**Density and volume per atom in crystals of three elements**

For this comparison I took 10 crystals of three elements and calculated their density and volume per atom with PET-MAD-S 1.6, using UPET 0.3.1. Unlike the other values, the mean atomic mass comes straight from the chemical formula.

| crystal | structure | density (g/cm³) | mean atomic mass (u) | volume per atom (Å³) |
|---|---|---|---|---|
| Cd4Te3Se | P-43m | 5.628 | 113.9 | 33.615 |
| BaLiSb | P-6m2 | 4.573 | 88.7 | 32.200 |
| SiGeSn2 | C2/m | 5.067 | 84.5 | 27.701 |
| ZrAuPb2 | P4/nmm | 12.324 | 175.6 | 23.667 |
| Cd5TeS4 | R-3m | 6.290 | 81.8 | 21.593 |
| Zn2Ga5Ge | P3m1 | 5.805 | 69.0 | 19.739 |
| Si2P2O | Cmc2_1 | 2.401 | 26.8 | 18.550 |
| RuWMo2 | Heusler | 12.954 | 119.2 | 15.280 |
| CuAuPt2 | Heusler | 17.731 | 162.7 | 15.235 |
| Mg3Ti2O7 | Cmc2_1 | 3.856 | 23.4 | 10.072 |

Crystals with a higher mean atomic mass mostly turn out to have a higher density as well. BaLiSb and Zn2Ga5Ge break the pattern. With 88.7 u, BaLiSb has the higher mean atomic mass (against 69.0 u for Zn2Ga5Ge), while its density of 4.573 g/cm³ is lower than the 5.805 g/cm³ of Zn2Ga5Ge. Why is BaLiSb less dense than Zn2Ga5Ge when its atoms weigh more? They are spread out more, at 32.200 Å³ per atom compared with 19.739 Å³. Density is simply the mean atomic mass divided by the volume per atom, and here the volume wins. The highest density in the table belongs to CuAuPt2, at 17.731 g/cm³, and the lowest to Si2P2O, at 2.401 g/cm³.